The table holds 13 crystals of space group I4mm. It lists their net spin moments per atom. VASP 6.6.1 was used to compute these with PBEsol. The crystal structures were relaxed beforehand with PBE. Unlike the other values, the mean atomic mass is not computed. It comes from the formula alone.

```
crystal    mean atomic mass (u)  net moment per atom (μB)
SrMgVO4                   32.41                     0.121
SrVZnO4                   38.28                     0.099
K2OsH5Br                  39.26                     0.224
KLaCrO4                   42.00                     0.286
VWO5                      44.97                     0.000
K2OsBrF5                  49.26                     0.222
MnFeCo                    56.57                     0.000
K2OsBrCl5                 58.40                     0.222
SrCo2SeC                  59.29                     0.070
MnFePd                    72.40                     0.000
CeIrSi3                   83.32                     0.058
Mn2Ag3Pd3                 94.09                     1.097
K2OsI5Br                 109.20                     0.224
```

K2OsBrF5 has a net spin moment per atom of 0.222 μB, and K2OsI5Br one of 0.224 μB. These are nearly equal. The mean atomic mass is 49.26 u for K2OsBrF5 but 109.20 u for K2OsI5Br. The net spin moment per atom and the mean atomic mass seem unrelated in this set.

These results do not tell us whether every crystal here can be made. Some of them exist only on paper.